The workflow computed net spin moments per atom for 12 crystals of three elements. It used PBE+D2 as the method and Quantum ESPRESSO as the program. The results are collected in the following table. The crystal structures were relaxed beforehand with PBEsol. The column for mean atomic mass does not come from the calculations. It is derived from the formula of each crystal.

```
crystal            mean atomic mass (u)  net moment per atom (μB)
MnCdSb2 (P4/nmm)                  102.7                      0.00
MnPd2Sb (Heusler)                  97.4                      1.07
CaMn2Te3 (P-3m1)                   88.8                      1.60
MgMnSb2 (P4/nmm)                   80.7                      0.00
Ni2CuRu (R3m)                      70.5                      0.16
LiMnPd2 (Heusler)                  68.7                      1.13
MgMnGe (P4/nmm)                    50.6                      0.65
AlFeCo2 (Cmmm)                     50.2                      1.24
Co6Si5Ge (Pmm2)                    47.2                      0.20
CaCo2P2 (I4/mmm)                   44.0                      0.22
V3MoO6 (R3)                        34.5                      0.31
V2CuO6 (C2/m)                      29.0                      0.00
```

No clear tendency links the mean atomic mass to the net spin moment per atom in these data.